This page collects calculated volumes per atom for 17 crystals of three elements. The calculations used PBE as implemented in VASP 6.6.1. Unlike the other columns, the mean atomic mass needs no calculation and follows from the formula.

```
crystal          structure  mean atomic mass (u)  volume per atom (Å³)
Au2PtSe4              Cmmm                   129                  23.5
In4BiSb3             I-42m                   129                  37.4
GeSnTe3   cubic perovskite                   115                  32.4
LaHfO               P4/nmm                   111                  23.6
YRh4Ru2             I4/mmm                   100                  16.0
ZrHfSe4              I-42m                    98                  33.1
Zn2PbF              P4/mmm                    89                  19.9
KZn5Ir              P4/mmm                    80                  22.3
TiPdSe2               P3m1                    78                  20.8
AlSbSe4              F-43m                    77                  23.1
ZnCd5O6             P4/mmm                    60                  13.2
NaWN2               P4/mmm                    59                  12.5
MgSnN             P4_2/mmc                    52                  19.0
GaSiP               P4/nmm                    43                  17.2
ScPdC4               F-43m                    33                  10.6
Mg5ZnO6                 C2                    24                   9.7
Si2NF2              P6/mmm                    22                  18.9
```

- The volume per atom mostly follows the mean atomic mass. A crystal whose mean atomic mass is higher usually also has a larger volume per atom.
- Compare YRh4Ru2 and AlSbSe4: the mean atomic mass of YRh4Ru2 is higher (100 u against 77 u), while its volume per atom of 16.0 Å³ is smaller than the 23.1 Å³ of AlSbSe4.
- In4BiSb3 has the largest volume per atom, at 37.4 Å³. Mg5ZnO6 has the smallest, at 9.7 Å³.